Films that contain antimony: calculated minimum direct gap, electron affinity and mean nearest-neighbour distance

Using SIESTA with PBE, I calculated the minimum direct gap, electron affinity and mean nearest-neighbour distance of 6 films that contain antimony, as listed below.

| crystal | crystal structure | film | minimum direct gap (eV) | electron affinity (eV) | mean nearest-neighbour distance (Å) |
|---|---|---|---|---|---|
| Ga2SbP(11-20) | – | 8 Å, Sb at the surface | 1.08 | 3.719 | 2.4493 |
| Ga4BiSbP2(11-20) | – | 8 Å, Bi at the surface | 0.97 | 3.417 | 2.4569 |
| AlGaSbAs(11-20) | P3m1 | 4.2 Å | 1.71 | 3.574 | 2.5073 |
| GaSb(110) | – | 13 Å, Sb at the surface | 0.57 | 3.860 | 2.6920 |
| Ga2BiSb(110) | I-42d | 8.9 Å | 0.47 | 3.778 | 2.7293 |
| MgZrSb2(11-20) | R-3m | 4.0 Å | 0.96 | 3.997 | 2.8365 |

The minimum direct gap and the mean nearest-neighbour distance tended to move in opposite directions: where the minimum direct gap was larger, the mean nearest-neighbour distance was mostly smaller. One exception was AlGaSbAs(11-20): its minimum direct gap was larger than that of Ga2SbP(11-20) (1.71 eV against 1.08 eV), yet its mean nearest-neighbour distance was larger (2.5073 Å against 2.4493 Å).